# Minimum direct gap, ionisation energy and electron affinity of films with (11-20) faces

The minimum direct gap, ionisation energy and electron affinity in the following table were computed in GPAW with HSE06@PBE, for 15 films with (11-20) faces. The relaxation of the structures was done separately, with r2SCAN, before these calculations.

| crystal | crystal structure | film | minimum direct gap (eV) | ionisation energy (eV) | electron affinity (eV) |
|---|---|---|---|---|---|
| KClO3(11-20) | R3m | 8.6 Å | 7.0 | 7.5 | 0.809 |
| K2PtC2(11-20) | P-3m1 | 10.4 Å | 1.4 | 3.0 | 1.529 |
| BaS(11-20) | NiAs type | 4.4 Å | 3.5 | 5.3 | 1.852 |
| Ca3SeS2(11-20) | P-6m2 | 4.0 Å | 3.7 | 5.9 | 2.162 |
| BaCd2P2(11-20) | P-3m1 | 6.7 Å | 1.1 | 4.2 | 3.084 |
| MgZnO2(11-20) | P-6m2 | 5.2 Å | 4.0 | 6.2 | 3.211 |
| AlBN2(11-20) | R3m | 4.3 Å | 2.5 | 5.7 | 3.266 |
| In3AsP2(11-20) | P3m1 | 4.2 Å | 2.4 | 5.7 | 3.327 |
| CdZnS2(11-20) | P3m1 | 3.9 Å | 3.7 | 7.0 | 3.332 |
| AlGaInAs3(11-20) | P3m1 | 4.2 Å | 2.5 | 5.7 | 3.340 |
| AgHF2(11-20) | R-3m | 3.7 Å | 4.5 | 8.0 | 3.513 |
| MgHfIn2O6(11-20) | P-3m1 | 7.0 Å | 3.4 | 7.0 | 3.678 |
| GeTe(11-20) | R3m | 10.4 Å | 1.2 | 5.0 | 3.982 |
| InAlN2(11-20) | R3m | 8.3 Å | 1.9 | 5.9 | 4.071 |
| AlInSbP(11-20) | R3m | 6.5 Å | 1.1 | 5.4 | 4.443 |

- For the 3 crystals that contain oxygen, the average minimum direct gap is 4.8 eV. For all the others it is 2.5 eV.
- Looking down the columns, the crystals with the larger minimum direct gap usually also have the higher ionisation energy.
- Compare BaS(11-20) and InAlN2(11-20): the minimum direct gap is larger for BaS(11-20) (3.5 eV, against 1.9 eV), but the ionisation energy is lower (5.3 eV, against 5.9 eV).